Table of minimum direct gap, electron affinity and ionisation energy for films with (11-20) faces

The table below lists the minimum direct gap, electron affinity and ionisation energy of 10 films with (11-20) faces, as calculated with RPBE in SIESTA 5.4.2. Before the present calculations, all structures were relaxed with PBEsol.

```
crystal	crystal structure	film	minimum direct gap (eV)	electron affinity (eV)	ionisation energy (eV)
MgZn3S4(11-20)	P3m1	9.6 Å	3.264	2.85	6.115
Li2AlAuAs2(11-20)	R3m	8.5 Å	1.034	3.23	3.888
AlIn3P4(11-20)	P3m1	4.1 Å	2.205	3.29	5.431
TaCuO3(11-20)	R-3c	5.2 Å	2.163	3.30	5.404
AlInSbP(11-20)	R3m	4.2 Å	1.793	3.33	5.118
MgCd3Se3S(11-20)	R3m	6.4 Å	2.132	3.55	5.677
ZnHg4Se5(11-20)	R3m	6.4 Å	1.331	3.77	5.106
ZnHgSeS(11-20)	P3m1	8.1 Å	1.701	4.04	5.744
CdHgTeSe(11-20)	R3m	8.9 Å	1.166	4.04	5.210
ZnSnN2(11-20)	P3m1	6.8 Å	0.259	4.64	4.883
```

A tendency can be seen in the table: a higher ionisation energy mostly comes with a larger minimum direct gap. Not every pair follows this pattern. For ZnHgSeS(11-20) the ionisation energy is 5.744 eV and for TaCuO3(11-20) it is 5.404 eV, so ZnHgSeS(11-20) has the higher ionisation energy, yet the minimum direct gap of ZnHgSeS(11-20), 1.701 eV, is smaller than the 2.163 eV of TaCuO3(11-20).

The ionisation energy is highest for MgZn3S4(11-20), at 6.115 eV, and lowest for Li2AlAuAs2(11-20), at 3.888 eV. Of the crystals in the table, 3 contain sulfur. Their mean ionisation energy is 5.845 eV, and that of the others 5.006 eV.